### Point defects in crystals that contain carbon: calculated distance to the site's neighbours and substitution energy

We computed the distance to the site's neighbours and substitution energy of 9 point defects in crystals that contain carbon with PBE in VASP 6.6.1. The values are listed below.

| crystal | crystal structure | defect | mean distance to neighbours (Å) | substitution energy (eV) |
|---|---|---|---|---|
| TaNbC2 | P4/mmm | Pb-doped, cell of 32 atoms | 2.36 | 7.9 |
| Nb2GaC | P6_3/mmc | P-doped, cell of 32 atoms | 2.34 | 1.5 |
| ZnHgC2O6 | R-3 | Ag-doped, cell of 40 atoms | 2.40 | 0.7 |
| W2MoC3 | P-6m2 | B-doped, cell of 24 atoms | 2.23 | 0.7 |
| Zr2CS | P6_3/mmc | B-doped, cell of 32 atoms | 2.37 | 0.6 |
| HfTi2C3 | P-3m1 | Zr-doped, cell of 24 atoms | 2.29 | 0.3 |
| Si4Ge5Sn2C | Cm | In-doped, cell of 24 atoms | 2.26 | 0.1 |
| ZrNb3Si2C6 | P3m1 | N-doped, cell of 36 atoms | 2.01 | -1.0 |
| TaSiC2 | P-4m2 | N-doped, cell of 32 atoms | 2.00 | -1.5 |

At the two ends of the range in substitution energy are Pb-doped TaNbC2, with 7.9 eV, and N-doped TaSiC2, with -1.5 eV. In most cases, a higher substitution energy goes together with a larger distance to the site's neighbours. A comparison of Pb-doped TaNbC2 with Ag-doped ZnHgC2O6 runs against this tendency: Pb-doped TaNbC2 has a higher substitution energy (7.9 eV against 0.7 eV), and yet its distance to the site's neighbours, 2.36 Å, is smaller than the 2.40 Å of Ag-doped ZnHgC2O6. P-doped Nb2GaC and B-doped Zr2CS are likewise an exception, since P-doped Nb2GaC has the higher substitution energy, 1.5 eV compared with 0.6 eV, but a distance to the site's neighbours that is smaller: 2.34 Å compared with 2.37 Å. For the 3 crystals that contain silicon, the mean substitution energy comes to -0.8 eV. The other crystals give a mean of 1.9 eV. Defect energies are for neutral defects, with atoms exchanged with the pure elements.